# Crystals of space group P-1: bulk modulus, Poisson's ratio, formation energy and shear modulus

Each row gives bulk modulus, Poisson's ratio, formation energy and shear modulus for one of 10 crystals of space group P-1. The numbers were calculated with PET-OMat-S, using UPET 0.3.1.

| crystal | bulk modulus (GPa) | Poisson's ratio | formation energy (eV/atom) | shear modulus (GPa) |
|---|---|---|---|---|
| Na4Ag5P3 | 25.4 | 0.356 | −0.125 | 8 |
| Zn2NiCuS8 | 73.7 | 0.300 | −0.265 | 34 |
| Pt4Se3S | 123.4 | 0.360 | −0.317 | 38 |
| Si5Pb | 68.1 | 0.255 | 0.222 | 40 |
| Ta2NbVSe8 | 55.2 | 0.162 | −0.622 | 48 |
| MnAs4 | 90.3 | 0.231 | −0.089 | 59 |
| PdPt3Si4 | 167.6 | 0.332 | −0.638 | 64 |
| ZrHfTi2Si4 | 145.1 | 0.240 | −0.801 | 91 |
| Sc6Al3Ga2InN12 | 200.7 | 0.262 | −1.202 | 113 |
| TaW12Mo | 283.5 | 0.300 | −0.037 | 131 |

A higher shear modulus mostly goes with a higher bulk modulus here. The tendency does not hold for Ta2NbVSe8 compared with Zn2NiCuS8. Ta2NbVSe8 has the higher shear modulus, 48 GPa against 34 GPa. Its bulk modulus of 55.2 GPa is still lower than the 73.7 GPa of Zn2NiCuS8. The bulk modulus ranges from 25.4 GPa for Na4Ag5P3 to 283.5 GPa for TaW12Mo.